## Calculated band gap, mean nearest-neighbour distance, electron affinity and surface energy for films that contain oxygen

The table lists band gap, mean nearest-neighbour distance, electron affinity and surface energy for 10 films that contain oxygen. All values are calculated with r2SCAN+rVV10 in the unnamed plane-wave code.

| crystal | crystal structure | film | band gap (eV) | mean nearest-neighbour distance (Å) | electron affinity (eV) | surface energy (J/m²) |
|---|---|---|---|---|---|---|
| NaBiO3(11-20) | R-3 | 11.2 Å | 1.323 | 2.11 | 5.9 | 1.172 |
| In2O3(11-20) | R-3c | 8.3 Å | 1.133 | 2.09 | 5.7 | 1.718 |
| TaVO5(010) | P2_1/m | 7.5 Å | 2.005 | 1.76 | 4.9 | 0.781 |
| CdO(001) | rock salt | 18.8 Å | 0.188 | 2.34 | 4.8 | 0.979 |
| MoPbO4(001) | I4_1/a | 12.3 Å | 2.811 | 1.89 | 4.4 | 0.472 |
| Ca2SnO4(100) | Pbam | 5.7 Å | 1.898 | 2.10 | 3.6 | 1.944 |
| CaSnO3(11-20) | R-3 | 5.5 Å | 2.795 | 2.05 | 3.5 | 1.421 |
| MgZnO2(11-20) | R3m | 4.8 Å | 2.402 | 1.89 | 3.2 | 1.508 |
| LiNbO3(0001) | R-3 | 18.9 Å | 4.423 | 1.92 | 2.6 | 0.482 |
| Ba3Sc2O6(101) | I4/mmm | 8.1 Å | 3.174 | 2.19 | 1.2 | 0.945 |

Where band gap is larger, electron affinity is mostly smaller. For NaBiO3(11-20) the band gap is larger than for CdO(001) (1.323 eV, 0.188 eV), but the electron affinity is larger (5.9 eV, 4.8 eV). Of all entries, LiNbO3(0001) has the largest band gap and CdO(001) the smallest band gap, with 4.423 eV and 0.188 eV.